# Minimum direct gaps of crystals of three elements

We consider 17 crystals of three elements. Their minimum direct gaps were calculated with Quantum ESPRESSO at the r2SCAN level and are listed below. The crystal structures had been relaxed with PBEsol before these calculations. The mean atomic mass is included for reference. It is derived from the formula, not from the calculations.

| crystal | structure | mean atomic mass (u) | minimum direct gap (eV) |
|---|---|---|---|
| KZnF3 | cubic perovskite | 32 | 6.554 |
| CsSrCl3 | Cmcm | 65 | 6.107 |
| Na6ICl5 | Cmmm | 37 | 5.333 |
| BaBrF | P4/nmm | 79 | 5.301 |
| SrCdF4 | P4/mmm | 46 | 4.907 |
| RbK5I6 | C2/m | 87 | 4.613 |
| ZnSiO3 | Pnma | 28 | 4.510 |
| ZrHfO4 | P2_1/c | 56 | 4.254 |
| NaAgCl2 | P4/mmm | 50 | 3.990 |
| LaScO3 | cubic perovskite | 46 | 3.173 |
| HfTi3O8 | P-4m2 | 38 | 2.804 |
| TaNbO5 | P2/m | 51 | 2.206 |
| CsHgBr3 | P6_3mc | 115 | 1.960 |
| CdZnS2 | R3m | 60 | 1.790 |
| LiCuO | Cmcm | 29 | 1.546 |
| K2PdC2 | P-3m1 | 42 | 1.526 |
| Ba2ZrS4 | I4/mmm | 71 | 1.055 |

In this table, the mean atomic mass and the minimum direct gap show no clear relation. The minimum direct gap ranges from 1.055 eV for Ba2ZrS4 to 6.554 eV for KZnF3.